Films that contain nitrogen: minimum direct gap, ionisation energy and mean nearest-neighbour distance

Listed below are 12 films that contain nitrogen together with their minimum direct gap, ionisation energy and mean nearest-neighbour distance. The values come from PBE calculations performed in the unnamed code.

```json
[
  {"crystal": "Si2N2O(010)", "crystal structure": "Cmc2_1", "film": "8.3 Å", "minimum direct gap (eV)": 3.046, "ionisation energy (eV)": 6.531, "mean nearest-neighbour distance (Å)": 1.6541},
  {"crystal": "ZrTiN2O(010)", "crystal structure": "Cc", "film": "8.1 Å", "minimum direct gap (eV)": 1.773, "ionisation energy (eV)": 5.707, "mean nearest-neighbour distance (Å)": 1.9618},
  {"crystal": "Al5P3N2(11-20)", "crystal structure": "R3m", "film": "7.2 Å", "minimum direct gap (eV)": 1.631, "ionisation energy (eV)": 5.450, "mean nearest-neighbour distance (Å)": 2.0930},
  {"crystal": "Al3AsN2(100)", "crystal structure": "–", "film": "10 Å, As at the surface", "minimum direct gap (eV)": 1.408, "ionisation energy (eV)": 5.157, "mean nearest-neighbour distance (Å)": 1.9706},
  {"crystal": "Al2Ga2AsN3(010)", "crystal structure": "Cm", "film": "6.8 Å", "minimum direct gap (eV)": 1.332, "ionisation energy (eV)": 5.154, "mean nearest-neighbour distance (Å)": 1.9340},
  {"crystal": "B7P5N2(110)", "crystal structure": "–", "film": "11 Å, N at the surface", "minimum direct gap (eV)": 0.853, "ionisation energy (eV)": 4.985, "mean nearest-neighbour distance (Å)": 1.8039},
  {"crystal": "AlGaIn3Sb3N2(010)", "crystal structure": "Cm", "film": "6.0 Å", "minimum direct gap (eV)": 0.251, "ionisation energy (eV)": 4.601, "mean nearest-neighbour distance (Å)": 2.2351},
  {"crystal": "Sc2InN3(010)", "crystal structure": "Immm", "film": "4.6 Å", "minimum direct gap (eV)": 1.629, "ionisation energy (eV)": 4.120, "mean nearest-neighbour distance (Å)": 2.2012},
  {"crystal": "Sc3InN4(110)", "crystal structure": "P4/mmm", "film": "11.4 Å", "minimum direct gap (eV)": 0.913, "ionisation energy (eV)": 3.935, "mean nearest-neighbour distance (Å)": 2.2195},
  {"crystal": "Sc3Al2N5(010)", "crystal structure": "Immm", "film": "6.6 Å", "minimum direct gap (eV)": 0.958, "ionisation energy (eV)": 3.883, "mean nearest-neighbour distance (Å)": 2.1164},
  {"crystal": "Sc4InN5(110)", "crystal structure": "I4/mmm", "film": "4.5 Å", "minimum direct gap (eV)": 1.008, "ionisation energy (eV)": 3.722, "mean nearest-neighbour distance (Å)": 2.1512},
  {"crystal": "Y3In2N5(11-20)", "crystal structure": "R-3m", "film": "6.9 Å", "minimum direct gap (eV)": 0.519, "ionisation energy (eV)": 3.597, "mean nearest-neighbour distance (Å)": 2.2195}
]
```

The largest mean nearest-neighbour distance in the table belongs to AlGaIn3Sb3N2(010) (2.2351 Å), and the smallest to Si2N2O(010) (1.6541 Å). A higher ionisation energy usually goes with a smaller mean nearest-neighbour distance in this table.

AlGaIn3Sb3N2(010) and Sc4InN5(110) run counter to this tendency. AlGaIn3Sb3N2(010) has the higher ionisation energy of the two, 4.601 eV against 3.722 eV, but a larger mean nearest-neighbour distance, 2.2351 Å against 2.1512 Å. Likewise, Al5P3N2(11-20) has a higher ionisation energy than B7P5N2(110) (5.450 eV and 4.985 eV, respectively), but a larger mean nearest-neighbour distance (2.0930 Å and 1.8039 Å).